Here we list volume per atom and density for 7 crystals that contain iron. The calculations used MACE-MPA-0 and were run in MACE. The mean atomic mass is given by the formula of each crystal. It is not a result of the calculations. Not all of these crystals may be possible to make. Calculations of this kind do not show this. Some exist only on paper.

<table>
<tr><th>crystal</th><th>structure</th><th>volume per atom (Å³)</th><th>density (g/cm³)</th><th>mean atomic mass (u)</th></tr>
<tr><td>Li2FeP2S6</td><td>P312</td><td>19.1</td><td>2.557</td><td>29.46</td></tr>
<tr><td>Fe5NiO8</td><td>R-3m</td><td>11.2</td><td>4.922</td><td>33.28</td></tr>
<tr><td>MnGa4FeO8</td><td>F-43m</td><td>11.2</td><td>5.464</td><td>36.98</td></tr>
<tr><td>FeCo2Si</td><td>Heusler</td><td>11.1</td><td>7.571</td><td>50.45</td></tr>
<tr><td>Fe4Co</td><td>Fmmm</td><td>11.8</td><td>7.966</td><td>56.46</td></tr>
<tr><td>Mn4FeCoGe2</td><td>P-4m2</td><td>11.9</td><td>8.390</td><td>59.97</td></tr>
<tr><td>Ca2FeMoBi4</td><td>P-4m2</td><td>26.7</td><td>8.315</td><td>133.48</td></tr>
</table>

Among these crystals, the density of Mn4FeCoGe2 is highest, at 8.390 g/cm³. The density of Li2FeP2S6 is lowest, at 2.557 g/cm³. Crystals with a higher mean atomic mass mostly have a higher density as well. There are exceptions. Compare Ca2FeMoBi4 and Mn4FeCoGe2. Ca2FeMoBi4 has the higher mean atomic mass, 133.48 u against 59.97 u. But its density is lower, 8.315 g/cm³ against 8.390 g/cm³. For the 3 crystals that contain cobalt, the density averages 7.976 g/cm³. For the remaining crystals it averages 5.314 g/cm³.